Calculated effective electron mass and band gap for a set of crystals of three elements

This table gives calculated values of the effective electron mass and band gap for 9 crystals of three elements. The calculations used rMS-RPBEl and were carried out in VASP. Structural relaxation preceded these calculations and was performed with r2SCAN. The mean atomic mass follows from the formula of each compound and is included for reference, not as a calculated result.

```
crystal	structure	electron mass (mₑ)	band gap (eV)	mean atomic mass (u)
Ca5MgSe6	Cm	0.3	3.7	58
Ca2MgSe3	Cc	0.3	3.6	57
CaMg5Se6	Cm	0.2	3.3	53
Al6AsN5	P31m	0.3	3.2	26
AlGa4N5	R3m	0.2	2.1	38
AlGa4P5	R3m	0.4	1.8	46
Al6As5N	P31m	0.2	1.2	46
AlGa4As5	R3m	0.1	0.9	68
LaNiBi	half-Heusler	0.5	0.5	136
```

Within this table, the mean atomic mass and the band gap show no clear relation to each other. Of all the entries, Ca5MgSe6 shows the largest band gap (3.7 eV), while LaNiBi shows the smallest band gap (0.5 eV).